Electron affinity and ionisation energy for a set of films with (010) faces that contain oxygen

We have now completed r2SCAN calculations in VASP for 8 films with (010) faces that contain oxygen, and the table below gives the resulting electron affinity and ionisation energy for each of them. All calculations start from structures that had previously been relaxed with PBE.

| crystal | crystal structure | film | electron affinity (eV) | ionisation energy (eV) |
|---|---|---|---|---|
| GeSnO4(010) | Pmn2_1 | 9.3 Å | 6.58 | 8.6 |
| TaNbO5(010) | Cm | 5.8 Å | 3.70 | 6.5 |
| TiGeO4(010) | Cmmm | 16.3 Å | 6.60 | 8.0 |
| TiSiO4(010) | Pmn2_1 | 9.0 Å | 4.70 | 8.0 |
| Li2CuO2(010) | Immm | 7.4 Å | 3.12 | 3.8 |
| RbAlO2(010) | Pna2_1 | 11.9 Å | 1.36 | 4.8 |
| Pb2O3(010) | P2_1/c | 8.6 Å | 4.33 | 5.5 |
| Li2ZrO3(010) | C2/c | 9.1 Å | 2.15 | 5.7 |

On the whole, crystals with a larger electron affinity also tend to have a higher ionisation energy, although the trend is not without exceptions. The comparison between TiGeO4(010) and GeSnO4(010) runs the other way. Although the electron affinity of TiGeO4(010) is larger, at 6.60 eV against 6.58 eV, its ionisation energy is lower, at 8.0 eV against 8.6 eV. Among these crystals, GeSnO4(010) has the highest ionisation energy, at 8.6 eV, while Li2CuO2(010) has the lowest, at 3.8 eV.